# Crystals that contain oxygen: minimum direct gaps

Set: 14 crystals that contain oxygen. Quantities: minimum direct gaps. Source: PW91 calculations in GPAW. Structures come from an earlier relaxation with LDA. Mean atomic mass is a property of the formula, not an output of the calculations.

```json
[
  {"crystal": "ZnIn2SiO6", "structure": "I4/m", "minimum direct gap (eV)": 1.108, "mean atomic mass (u)": 41.9},
  {"crystal": "NaTaSO2", "structure": "P4/mmm", "minimum direct gap (eV)": 1.299, "mean atomic mass (u)": 53.6},
  {"crystal": "Zn4CdSnO6", "structure": "R3", "minimum direct gap (eV)": 1.710, "mean atomic mass (u)": 49.1},
  {"crystal": "ScAlO3", "structure": "cubic perovskite", "minimum direct gap (eV)": 2.305, "mean atomic mass (u)": 24.0},
  {"crystal": "Li8SnO6", "structure": "P6_3cm", "minimum direct gap (eV)": 2.592, "mean atomic mass (u)": 18.0},
  {"crystal": "MgGa2O4", "structure": "spinel", "minimum direct gap (eV)": 3.696, "mean atomic mass (u)": 32.5},
  {"crystal": "SiTe2O6", "structure": "P2_1/c", "minimum direct gap (eV)": 3.707, "mean atomic mass (u)": 42.1},
  {"crystal": "HfO2", "structure": "fluorite", "minimum direct gap (eV)": 3.922, "mean atomic mass (u)": 70.2},
  {"crystal": "ZrO2", "structure": "P4_2/nmc", "minimum direct gap (eV)": 4.002, "mean atomic mass (u)": 41.1},
  {"crystal": "Li8TiO6", "structure": "P6_3cm", "minimum direct gap (eV)": 4.349, "mean atomic mass (u)": 13.3},
  {"crystal": "ZrHfO4", "structure": "P-4m2", "minimum direct gap (eV)": 4.435, "mean atomic mass (u)": 55.6},
  {"crystal": "LaYO3", "structure": "P3m1", "minimum direct gap (eV)": 4.456, "mean atomic mass (u)": 55.2},
  {"crystal": "HfO2", "structure": "P4_2/nmc", "minimum direct gap (eV)": 4.824, "mean atomic mass (u)": 70.2},
  {"crystal": "SiO2", "structure": "P3_221", "minimum direct gap (eV)": 6.497, "mean atomic mass (u)": 20.0}
]
```

The mean atomic mass gives no useful guide to the minimum direct gap for these crystals. Top of the range in minimum direct gap: SiO2, 6.497 eV. Bottom: ZnIn2SiO6, 1.108 eV. ZnIn2SiO6 and SiTe2O6 nearly match in mean atomic mass (41.9 u, 42.1 u). In minimum direct gap they are well apart (1.108 eV, 3.707 eV).